For 9 crystals of three elements, the table gives the elastic constant C33 and density, all calculated in VASP at the N12 level.

| crystal | C33 (GPa) | density (g/cm³) |
|---|---|---|
| MgSiO3 (R3c) | 405.8 | 4.078 |
| LuAuO2 (P6_3/mmc) | 311.7 | 10.798 |
| MgTiO3 (R3c) | 267.8 | 3.998 |
| BaTiO3 (R3m) | 229.6 | 6.069 |
| MgHgS2 (R-3m) | 199.9 | 5.080 |
| Sb2SeO2 (I4/mmm) | 122.6 | 7.198 |
| AlAuTe2 (I-42d) | 69.6 | 6.743 |
| LiGaSe2 (I-42d) | 55.0 | 4.220 |
| MgHgTe2 (I-42d) | 48.0 | 5.836 |

For this set, the density and the elastic constant C33 look largely unrelated.